The table covers 9 crystals that contain niobium. Its columns give the mean nearest-neighbour distance and density, as calculated with PBE in VASP. The column for mean atomic mass is taken from the formula of each crystal. It is not a calculated result.

| crystal | mean atomic mass (u) | mean nearest-neighbour distance (Å) | density (g/cm³) |
|---|---|---|---|
| TaNbSe5 (Imma) | 95.53 | 2.4737 | 5.490 |
| Ta2NbSi9C12 (P31m) | 35.49 | 1.9257 | 5.123 |
| Nb2AsP (Pc) | 72.93 | 2.5680 | 7.192 |
| NbMoN2 (Pmma) | 54.22 | 2.2037 | 8.592 |
| TiNbVN3 (C2/m) | 38.96 | 2.0817 | 6.636 |
| Hf2TaNbC4 (Cmmm) | 84.86 | 2.2717 | 11.909 |
| NbWO4 (Pmmm) | 56.79 | 2.0079 | 8.100 |
| HfNb3O8 (Immm) | 48.77 | 2.0503 | 6.644 |
| TiNbMo2O10 (P4mm) | 35.19 | 1.7705 | 4.053 |

Among these crystals, the mean nearest-neighbour distance is largest for Nb2AsP and smallest for TiNbMo2O10. The values are 2.5680 Å and 1.7705 Å. Most crystals with a larger mean nearest-neighbour distance also show a higher mean atomic mass. TiNbVN3 goes against this tendency when set beside NbWO4. Its mean nearest-neighbour distance is larger (2.0817 Å against 2.0079 Å). Its mean atomic mass is lower (38.96 u against 56.79 u).